# Crystals of three elements: elastic constant C33 and volume per atom

The table below gives the elastic constant C33 and volume per atom of 18 crystals of three elements, calculated with PET-OMat-S in UPET.

| crystal | structure | C33 (GPa) | volume per atom (Å³) |
|---|---|---|---|
| Hf2W3N5 | P-6m2 | 586.6 | 10.939 |
| Ta2WC3 | I4/mmm | 654.0 | 10.977 |
| V2AlFe3 | P4/mmm | 300.4 | 11.770 |
| ZrSi2C3 | I-4m2 | 297.3 | 12.380 |
| VCrP2 | P-3m1 | 405.4 | 12.758 |
| Al6SbN5 | P3m1 | 202.1 | 13.121 |
| Mn6AlSn | P-6m2 | 190.2 | 13.294 |
| Al2CuIr | P6_3mc | 193.7 | 14.830 |
| FeAgP | P-62m | 87.7 | 14.960 |
| TiTaW | P3m1 | 221.8 | 17.412 |
| Ir3RuSn4 | R3 | 226.8 | 17.790 |
| YZn2Si2 | P-3m1 | 113.3 | 19.535 |
| In5As2N3 | I-4m2 | 94.0 | 20.788 |
| Lu3Sc5Se | P-62m | 83.0 | 24.824 |
| Al3As8P3 | P-6 | 54.8 | 26.166 |
| BaHfAs2 | R-3m | 116.9 | 26.962 |
| In6SbAs5 | P3m1 | 88.2 | 30.770 |
| Ba3AgN | P6_3/mmc | 49.0 | 36.419 |

At 654.0 GPa, the elastic constant C33 of Ta2WC3 is the highest in the set. At the other end is Ba3AgN, with 49.0 GPa. Crystals with a higher elastic constant C33 tend to have a smaller volume per atom.

One exception is Ir3RuSn4. Its elastic constant C33 of 226.8 GPa is higher than the 190.2 GPa of Mn6AlSn, but its volume per atom, 17.790 Å³, is larger than that of Mn6AlSn, 13.294 Å³. On average, the elastic constant C33 is 487.5 GPa for the 3 crystals that contain tungsten, and 166.9 GPa for the rest.